**Crystals of space group Cm that contain nitrogen: density, band gap and volume per atom**

This table covers 9 crystals of space group Cm that contain nitrogen. Their density, band gap and volume per atom were calculated in VASP at the PBEsol level. Band gaps calculated with PBEsol are usually smaller than measured ones.

| crystal | density (g/cm³) | band gap (eV) | volume per atom (Å³) |
|---|---|---|---|
| B6AsN5 | 4.12 | 0.242 | 7.05 |
| Al2GaBN4 | 4.16 | 3.389 | 9.51 |
| HfNbN2 | 11.38 | 0.000 | 10.92 |
| Ta3NbCN3 | 10.99 | 0.000 | 13.03 |
| Al2In3N5 | 5.86 | 0.691 | 13.26 |
| Y2In3BN6 | 5.97 | 0.542 | 14.30 |
| GaIn3N4 | 6.78 | 0.000 | 14.40 |
| Ga5InAs2N4 | 6.08 | 0.000 | 15.22 |
| Ga3In3Sb2N4 | 6.66 | 0.000 | 17.72 |

As the band gap rises, the density mostly drops, though not in every case. Compare Al2In3N5 and B6AsN5: Al2In3N5 has the larger band gap, 0.691 eV against 0.242 eV, yet its density of 5.86 g/cm³ is higher than the 4.12 g/cm³ found for B6AsN5. In this set, the density is highest for HfNbN2 (11.38 g/cm³) and lowest for B6AsN5 (4.12 g/cm³).